### Density and lattice parameter a computed for a set of crystals of space group P2 that contain silicon

Below are the calculated density and lattice parameter a of 10 crystals of space group P2 that contain silicon. The calculations used PBEsol as implemented in GPAW. The mean atomic mass is not a result of the calculations, but follows directly from the chemical formula.

```
crystal      density (g/cm³)  a (Å)  mean atomic mass (u)
HfTa2Si2Ge4             10.4  4.910                  98.6
SiGeSnSe6                3.6  6.835                  77.0
HfTiMo2Si8               6.3  4.721                  53.6
HfTiNb2Si8               6.0  4.848                  53.1
ZrMoSi4                  5.7  4.789                  49.9
SiGeSnPbO8               7.3  4.495                  46.2
Zr2TiMoSi8               5.1  4.854                  45.9
ZrSiGePbO8               6.8  4.533                  43.9
Zr2TiSi3O12              2.9  5.564                  28.1
TiSiO4                   2.5  5.793                  23.3
```

The lattice parameter a ranges from 4.495 Å for SiGeSnPbO8 to 6.835 Å for SiGeSnSe6. As a rule, though not without exceptions, the density is lower for crystals whose lattice parameter a is larger. The comparison of HfTa2Si2Ge4 with HfTiMo2Si8 runs against the tendency: the lattice parameter a of HfTa2Si2Ge4 is larger (4.910 Å against 4.721 Å), whereas its density is higher (10.4 g/cm³ against 6.3 g/cm³). With lattice parameters a of 4.910 Å and 4.848 Å, HfTa2Si2Ge4 and HfTiNb2Si8 are almost alike in this respect, but the density is 10.4 g/cm³ for HfTa2Si2Ge4 and 6.0 g/cm³ for HfTiNb2Si8.